Calculations with PBE+D4, carried out in VASP, provide the energy above the bulk and mean nearest-neighbour distance of the 9 single layers listed in the table below.

\begin{tabular}{lrr}
\hline
crystal & energy above the bulk (J/m²) & mean nearest-neighbour distance (Å) \\
\hline
BiTeI & 0.3 & 3.1133 \\
AlBiS3 & 0.3 & 2.4202 \\
GaInSe3 & 0.4 & 2.5015 \\
Sb2Te2Se & 0.5 & 2.9444 \\
Sb2TeSe2 & 0.4 & 2.8698 \\
In2TeSe & 0.3 & 2.7520 \\
Sb2Se3 & 0.4 & 2.8287 \\
BiClO & 0.4 & 2.5678 \\
AgI & 0.3 & 2.8945 \\
\hline
\end{tabular}

The mean nearest-neighbour distance ranges from 2.4202 Å for AlBiS3 to 3.1133 Å for BiTeI. Within this table, the energy above the bulk and the mean nearest-neighbour distance show no clear relation to each other.